# Calculated maximum atomic spin moment and formation energy of crystals that contain manganese

This table holds calculated maximum atomic spin moment and formation energy for 10 crystals that contain manganese. The method was PBEsol, and the program was GPAW. The mean atomic mass was not computed in these runs. It is set by the composition.

```
crystal	mean atomic mass (u)	max. spin moment of an atom (μB)	formation energy (eV/atom)
NbMnSi (P-62m)	58.64	0.7	-0.621
Ba3Mn2S8 (R-3m)	59.87	1.7	-1.197
Mn3Ga2Co3 (P-4m2)	60.13	2.5	-0.053
MnGa2Co (P4/mmm)	63.33	2.3	-0.217
Mn2GaTlNi4 (R-3m)	77.34	3.3	-0.057
MnCo4W3P4 (Pm)	80.51	2.4	-0.561
Mn4Te3Se (P-6m2)	85.19	3.5	-0.023
MnSb (zinc blende)	88.35	3.7	0.615
MnAg3 (P4/mmm)	94.64	3.9	0.228
MnFeNi3Pt3 (P-4m2)	109.01	3.3	-0.173
```

- Top of the range in formation energy: MnSb, 0.615 eV/atom. Bottom: Ba3Mn2S8, -1.197 eV/atom.
- In most cases, where the formation energy is higher, the maximum atomic spin moment is larger.
- Compare Mn3Ga2Co3 and MnFeNi3Pt3. Mn3Ga2Co3 has the higher formation energy, -0.053 eV/atom against -0.173 eV/atom. Its maximum atomic spin moment, 2.5 μB, is still smaller than the 3.3 μB of MnFeNi3Pt3.